**Calculated density, elastic constant C44, formation energy and transverse speed of sound for crystals that contain tantalum**

Calculated with PBEsol in VASP: density, elastic constant C44, formation energy and transverse speed of sound for 15 crystals that contain tantalum.

```
crystal   structure  density (g/cm³)  C44 (GPa)  formation energy (eV/atom)  transverse speed of sound (km/s)
Zr4TaC5      I4/mmm             8.15     172.40                       −0.89                              4.80
TiTaN2        P-3m1            10.49     215.28                       −1.40                              4.53
TaVW2        P4/mmm            16.12      74.22                       −0.04                              2.27
TaCo2Ru      P4/mmm            13.26     188.25                       −0.23                              3.25
Ta3AlRu2     P4/mmm            13.36      85.35                       −0.23                              2.53
TaNbMoP3         R3             8.51     201.40                       −0.95                              3.95
ScTaFe2     Heusler            10.10      69.00                       −0.24                              2.98
TiTaFe2     Heusler            10.76      74.35                       −0.33                              2.72
Zr3TaC4       Pm-3m             8.54     173.46                       −0.88                              4.72
TaNb2Ru3     P4/mmm            11.96      61.41                       −0.23                              2.38
TaNb2CN2       P3m1            10.39     184.16                       −1.03                              4.48
Ta4NbC5       P-6m2            12.84      78.87                       −0.24                              3.27
Ta3W         P4/mmm            17.65      73.18                       −0.04                              2.05
Ta2NbVC2       P3m1            11.31      94.11                       −0.56                              3.29
Ta7Ag         Im-3m            16.37      75.95                        0.12                              2.00
```

Transverse speed of sound tends to be lower where formation energy is higher. One exception: the formation energy of Zr4TaC5 is higher than that of TiTaN2, −0.89 eV/atom against −1.40 eV/atom, yet its transverse speed of sound, 4.80 km/s, is higher than 4.53 km/s. Transverse speed of sound is highest for Zr4TaC5 (4.80 km/s) and lowest for Ta7Ag (2.00 km/s). Transverse speed of sound averages 4.11 km/s over the 5 crystals that contain carbon and 2.87 km/s over the remaining ones.